The following 12 films with (010) faces were calculated with r2SCAN in the unnamed plane-wave code, and the table reports their mean nearest-neighbour distance, surface energy and work function.

| crystal | crystal structure | film | mean nearest-neighbour distance (Å) | surface energy (J/m²) | work function (eV) |
|---|---|---|---|---|---|
| Cu2GeSe3(010) | Cc | 6.0 Å | 2.37 | 0.37 | 5.3 |
| InSn(010) | Cmme | 4.6 Å | 3.10 | 0.42 | 4.2 |
| MgAl5(010) | C2/m | 5.8 Å | 2.80 | 0.90 | 4.1 |
| HfTiNbN3(010) | Imm2 | 8.7 Å | 2.14 | 1.56 | 2.7 |
| HfTaNbC3(010) | Imm2 | 4.5 Å | 2.16 | 1.88 | 3.1 |
| NiPtSi2(010) | Pmn2_1 | 10.8 Å | 2.33 | 1.91 | 4.9 |
| Ni2Pd4Si3(010) | Amm2 | 10.6 Å | 2.34 | 1.97 | 4.7 |
| CoPtSi2(010) | Pmc2_1 | 5.9 Å | 2.26 | 2.24 | 4.7 |
| TiNbCN(010) | C2/m | 7.7 Å | 2.08 | 3.10 | 3.5 |
| CoNiSi2(010) | Pmc2_1 | 5.7 Å | 2.20 | 3.27 | 4.3 |
| Ti2CN(010) | C2/m | 4.5 Å | 2.08 | 3.60 | 3.7 |
| TiNbB2(010) | Amm2 | 6.5 Å | 2.03 | 3.72 | 3.9 |

Taken as a whole, the entries with a higher surface energy show a smaller mean nearest-neighbour distance in most cases. One departure concerns Ni2Pd4Si3(010) and HfTiNbN3(010). The surface energy is 1.97 J/m² for Ni2Pd4Si3(010) and 1.56 J/m² for HfTiNbN3(010), while the mean nearest-neighbour distance is 2.34 Å and 2.14 Å respectively, so the mean nearest-neighbour distance of Ni2Pd4Si3(010) is larger despite the higher surface energy. The largest mean nearest-neighbour distance in the table belongs to InSn(010) (3.10 Å), and the smallest to TiNbB2(010) (2.03 Å).